Crystals that contain lithium: calculated elastic constant C44, transverse speed of sound, minimum direct gap and elastic constant C11

We calculate the elastic constant C44, transverse speed of sound, minimum direct gap and elastic constant C11 of 16 crystals that contain lithium with PBEsol in VASP 6.6.1, and the table below gives the results.

```
crystal            structure  C44 (GPa)  transverse speed of sound (km/s)  minimum direct gap (eV)  C11 (GPa)
LiBiSe2                 R-3m         24                               1.9                      0.9      83.90
BaLi2Ta2O7            I4/mmm         82                               3.4                      2.5     352.61
RbLiTa2O6              Fm-3m         92                               4.1                      2.1     454.35
BaLiCl3     cubic perovskite         22                               2.5                      4.2      74.00
LiBiO3                   R3c         80                               3.0                      0.9     177.66
CaLi4Se2I2            P4/mmm         10                               1.8                      2.3      40.18
LiInTe2                I-42d         15                               1.5                      1.5      33.37
LiSbTe2                P-3m1         24                               1.9                      0.8      67.80
LiSiBS4                  I-4         38                               3.3                      2.9      82.69
LiIn3P2Te2             P-4m2         14                               1.8                      0.7      80.84
RbLiSe                P4/nmm         11                               2.0                      2.4      47.19
LiMgF3      cubic perovskite         31                               4.1                      6.4     167.91
Li2Ag2TeSe              P4mm         13                               1.6                      0.3      80.16
LiAlGeO4                 I-4         56                               3.2                      4.3      81.53
LiAlC2O6                 R-3         24                               4.3                      5.3     258.50
Li4IN                   R-3m         25                               2.8                      1.9      70.48
```

The elastic constant C11 ranges from 33.37 GPa for LiInTe2 to 454.35 GPa for RbLiTa2O6. Sorting the rows by transverse speed of sound shows that the elastic constant C11 mostly grows along with it, so a higher transverse speed of sound tends to mean a higher elastic constant C11. RbLiSe and Li2Ag2TeSe go against this tendency: RbLiSe has the higher transverse speed of sound (2.0 km/s against 1.6 km/s), yet its elastic constant C11 is lower, 47.19 GPa against 80.16 GPa. The 5 crystals that contain oxygen have a mean elastic constant C11 of 264.93 GPa, the others one of 75.32 GPa.